Using PBE+D3(BJ) in Quantum ESPRESSO 7.5, we obtained the Fermi velocity, formation energy and density of states near the Fermi level of 6 crystals of three elements. The table shows them.

| crystal | structure | mean Fermi velocity (×10⁵ m/s) | formation energy (eV/atom) | DOS within 0.2 eV of the Fermi level (states/eV per atom) |
|---|---|---|---|---|
| InCuO2 | P4mm | 5.6 | −0.712 | 0.305 |
| CuBiO2 | P4mm | 5.3 | −0.707 | 0.189 |
| AlPN2 | P-6m2 | 5.0 | 0.008 | 0.380 |
| GaHgO2 | P4mm | 4.2 | −0.599 | 0.370 |
| CuBiSe2 | P3m1 | 4.0 | −0.049 | 0.403 |
| InAuSe2 | R3m | 3.5 | −0.204 | 0.215 |

Density of states near the Fermi level and formation energy mostly rise together. A higher density of states near the Fermi level usually comes with a higher formation energy. Compare InCuO2 with CuBiO2. The density of states near the Fermi level of InCuO2 is higher, at 0.305 states/eV per atom against 0.189 states/eV per atom. But its formation energy is lower, at −0.712 eV/atom against −0.707 eV/atom.